For each of 7 crystals that contain boron the table gives density of states near the Fermi level, band gap, formation energy and Fermi velocity from r2SCAN calculations run in VASP 6.6.1.

\begin{tabular}{lrrrrr}
\hline
crystal & structure & DOS within 0.2 eV of the Fermi level (states/eV per atom) & band gap (eV) & formation energy (eV/atom) & mean Fermi velocity (×10⁵ m/s) \\
\hline
BAs & NiAs type & 0.3 & 0.00 & 1.04 & 11.8 \\
VMoB2 & Amm2 & 0.4 & 0.00 & -0.73 & 4.6 \\
InBSb2 & C222 & 0.4 & 0.00 & 0.57 & 8.0 \\
MgB & P6\_3/mmc & 0.2 & 0.00 & 0.24 & 11.2 \\
BP & NiAs type & 0.2 & 0.00 & 0.87 & 11.1 \\
TiVB2 & Amm2 & 0.4 & 0.00 & -0.89 & 3.8 \\
InBBi2 & R3m & 0.5 & 0.00 & 0.56 & 6.7 \\
\hline
\end{tabular}

No crystal in the table exceeds BAs in formation energy (1.04 eV/atom), and none falls below TiVB2 (-0.89 eV/atom). On the whole, the Fermi velocity is higher for crystals whose formation energy is higher. Not every pair fits. Although the formation energy of InBSb2 is higher than that of MgB (0.57 eV/atom, 0.24 eV/atom), its Fermi velocity, 8.0 ×10⁵ m/s, is lower than the 11.2 ×10⁵ m/s of MgB.